## Results: change in volume per atom and distance to the site's neighbours for point defects in crystals that contain oxygen

I used UPET with PET-OMat-S to calculate the change in volume per atom and distance to the site's neighbours of the 13 point defects in crystals that contain oxygen in this table.

```
crystal,crystal structure,defect,change in volume (%),mean distance to neighbours (Å)
CrBO3,R-3c,16.7% Cl,22.8,1.867
Si2N2O,Cmc2_1,25% Bi,12.0,2.225
MgGa4CdO8,F-43m,25% Sn,7.7,2.167
CaZn3O4,R3m,25% F,7.5,2.208
SrTiO3,cubic perovskite,"Gd-doped, cell of 40 atoms",4.9,2.152
Sr3GeO5,P-43m,"Bi-doped, cell of 36 atoms",4.1,2.130
CaSnO3,R-3,"S-doped, cell of 40 atoms",2.8,2.533
WO3,P4/nmm,"Mg-doped, cell of 32 atoms",1.9,2.003
Ba2LaCu3O6,P4/mmm,"Rb-doped, cell of 24 atoms",0.5,2.949
K2TaNbO6,Fm-3m,"Hg-doped, cell of 30 atoms",0.2,2.875
ZnO,R3m,6.25% N,0.0,1.948
HfO2,P4_2/nmc,25% W,-2.1,2.139
InAg3O2,R-3m,"Ni-doped, cell of 24 atoms",-3.6,1.840
```

Set side by side, the changes in volume per atom and distances to the site's neighbours of these crystals show no clear pattern. Rb-doped Ba2LaCu3O6 has the largest distance to the site's neighbours in the table, 2.949 Å, and Ni-doped InAg3O2 has the smallest distance to the site's neighbours, 1.840 Å.